Using CP2K 2026.2 with rev-vdW-DF2, I calculated the band gap, formation energy and density of 14 crystals of 5 elements, and these are the values.

```
crystal                band gap (eV)  formation energy (eV/atom)  density (g/cm³)
CsRbYTlCl6 (F-43m)               4.0                     -2.1221              3.3
CsRbScTlCl6 (F-43m)              3.3                     -2.0789              3.4
CsRbTlBiCl6 (F-43m)              1.9                     -1.5639              3.8
W3MoTeSe3S4 (Pm)                 0.6                     -0.7201              7.9
CsRbPdBr5F (Imm2)                0.4                     -1.4155              4.4
Mg2Sn2TeSe2S (Pmmm)              0.0                     -0.7177              4.9
Ge2Sn2TeSe4S3 (P3m1)             0.0                     -0.2124              5.2
ScNb2InSe4S4 (Cm)                0.0                     -1.0139              4.8
CsNaPdI2Br4 (I-4m2)              0.0                     -1.1277              4.5
ZnCu2SnSeS3 (P1)                 0.0                     -0.4907              4.7
Y2Re4SiGeC2 (Amm2)               0.0                     -0.3558             11.0
Sn2Pb2TeSe2S (P4/mmm)            0.0                     -0.5082              6.7
Hf2TaNbWC5 (Cm)                  0.0                     -0.7644             12.8
Cd4Hg2Te4SeS (C2)                0.0                     -0.4061              6.1
```

The formation energy ranges from -2.1221 eV/atom for CsRbYTlCl6 to -0.2124 eV/atom for Ge2Sn2TeSe4S3. As a tendency, the crystals whose band gap is larger have a lower formation energy.

An exception to this tendency: W3MoTeSe3S4 has a band gap of 0.6 eV, above the 0.0 eV of CsNaPdI2Br4, but its formation energy (-0.7201 eV/atom) is higher than that of CsNaPdI2Br4 (-1.1277 eV/atom). The 3 crystals that contain chlorine have a mean formation energy of -1.9216 eV/atom, the others one of -0.7030 eV/atom.